**Density of states near the Fermi level and Fermi velocity for a set of crystals that contain tantalum**

This table gives calculated values of density of states near the Fermi level and Fermi velocity for 17 crystals that contain tantalum. The calculations were done with r2SCAN in GPAW. The mean atomic mass is fixed by the formula alone, so it does not depend on the calculations.

```
crystal     structure  DOS within 0.2 eV of the Fermi level (states/eV per atom)  mean atomic mass (u)  mean Fermi velocity (×10⁵ m/s)
TiTaAlRu         P4mm                                                        1.1                    89                            2.57
TaW3       Cu3Au type                                                        1.3                   183                            3.59
TaMoC2          P-6m2                                                        0.5                    75                            3.68
TaSiSnC          Pmm2                                                        0.5                    85                            3.76
TaSiC2          P-4m2                                                        0.5                    58                            4.17
Ta3Ga            Cmmm                                                        0.8                   153                            4.44
TaRu             Imma                                                        0.6                   141                            4.50
Ta2OsW        Heusler                                                        0.2                   184                            4.65
TiTaMo2       Heusler                                                        1.2                   105                            5.01
TaNbW2           P2/m                                                        0.7                   160                            5.56
TaZn3      Cu3Au type                                                        0.3                    94                            6.14
TaAlCu2        P4/mmm                                                        0.4                    84                            6.47
TaC       zinc blende                                                        0.3                    96                            7.55
HfTaB2         P4/mmm                                                        0.3                    95                            8.26
HfTaC2         P4/mmm                                                        0.3                    96                            8.47
TaWC2          P4/mmm                                                        0.4                    97                            8.75
MgTaN2         P4/mmm                                                        0.2                    58                            9.70
```

In most cases, a crystal whose Fermi velocity is higher has a lower density of states near the Fermi level. Compared with TaMoC2, TiTaMo2 has the higher Fermi velocity (5.01 ×10⁵ m/s against 3.68 ×10⁵ m/s), yet its density of states near the Fermi level of 1.2 states/eV per atom is higher than the 0.5 states/eV per atom of TaMoC2. The Fermi velocity ranges from 2.57 ×10⁵ m/s for TiTaAlRu up to 9.70 ×10⁵ m/s for MgTaN2.